The table below lists the elastic constant C11 and shear modulus of 8 crystals of two elements, all calculated with PET-MAD-S 1.6 in UPET 0.3.1.

```
crystal          C11 (GPa)  shear modulus (GPa)
LiBi (P4/mmm)        90.42                   12
CdO (P4_2/mnm)       94.76                   12
PtGe4 (P4/nbm)      137.12                   36
ZrHf5 (P-6m2)       146.59                   46
VAl5 (R-3c)         173.13                   71
Al3Mo2 (I4/mmm)     178.92                   67
TiMo3 (P4/mmm)      296.53                   77
Si3N4 (P6_3/m)      402.44                  123
```

As a rule of thumb for this table, a higher shear modulus goes along with a higher elastic constant C11, though not in every case. The tendency does not hold for VAl5 and Al3Mo2. Although the shear modulus of VAl5 is higher (71 GPa against 67 GPa), its elastic constant C11 is lower than that of Al3Mo2 (173.13 GPa against 178.92 GPa).